Listed below are the minimum direct gap and formation energy of 9 crystals of space group Pm, as obtained from calculations at the r2SCAN level with GPAW. It should be added that the mean atomic mass follows from the formula alone and is not an outcome of the calculations.

```
crystal      mean atomic mass (u)  minimum direct gap (eV)  formation energy (eV/atom)
Si3Ge12Sn                      67                    0.283                       0.035
Al2Ga2Sb3As                    79                    0.563                      −0.316
Bi5Sb3Te12                    147                    0.869                      −0.173
Si5Ge3                         45                    0.910                       0.013
Si7SnC8                        26                    2.020                      −0.132
Zr3SiGe2N8                     40                    2.442                      −0.965
LaLuAl2O6                      46                    2.837                      −3.295
HfZnAl2N4                      44                    2.987                      −1.269
Cs4ZnHgCl8                     77                    3.620                      −1.828
```

On the whole, a larger minimum direct gap is accompanied by a lower formation energy. Si5Ge3 and Al2Ga2Sb3As go against this tendency. Si5Ge3 has the larger minimum direct gap of the two (0.910 eV against 0.563 eV). Yet its formation energy is higher: 0.013 eV/atom against −0.316 eV/atom.